# Volume per atom, formation energy, maximum zone-centre phonon frequency without LO shift and Debye temperature, crystals of space group Cmm2

Calculated volume per atom, formation energy, maximum zone-centre phonon frequency without LO shift and Debye temperature of 9 crystals of space group Cmm2. Method PBEsol, program unnamed.

| crystal | volume per atom (Å³) | formation energy (eV/atom) | max. phonon at Γ, no LO shift (cm⁻¹) | elastic Debye temperature (K) |
|---|---|---|---|---|
| AlGa3Bi2As2 | 26.985 | −0.0788 | 318.2 | 237.01 |
| Zn2Cd3Hg3Se8 | 26.811 | −0.4475 | 210.8 | 180.05 |
| Mg3Zn2Hg3Se8 | 26.096 | −0.6850 | 301.5 | 195.39 |
| AlGa3Sb2As2 | 25.629 | −0.2009 | 329.6 | 293.06 |
| Si5Sn2Pb | 25.360 | 0.2271 | 415.1 | 298.82 |
| BeCd3Se2S2 | 23.152 | −0.6481 | 479.4 | 245.24 |
| Ta2NbWMo2 | 16.385 | −0.0839 | 233.9 | 320.19 |
| Nb2VWO8 | 11.050 | −2.4345 | 736.0 | 596.65 |
| Mg2Sb3AsO12 | 10.861 | −1.7488 | 776.2 | 624.38 |

Of all entries, Mg2Sb3AsO12 has the highest Debye temperature and Zn2Cd3Hg3Se8 the lowest Debye temperature, with 624.38 K and 180.05 K. On the whole, the higher the Debye temperature, the smaller the volume per atom. AlGa3Bi2As2 and Zn2Cd3Hg3Se8 go against this. AlGa3Bi2As2 has the higher Debye temperature (237.01 K against 180.05 K) but a larger volume per atom (26.985 Å³ against 26.811 Å³).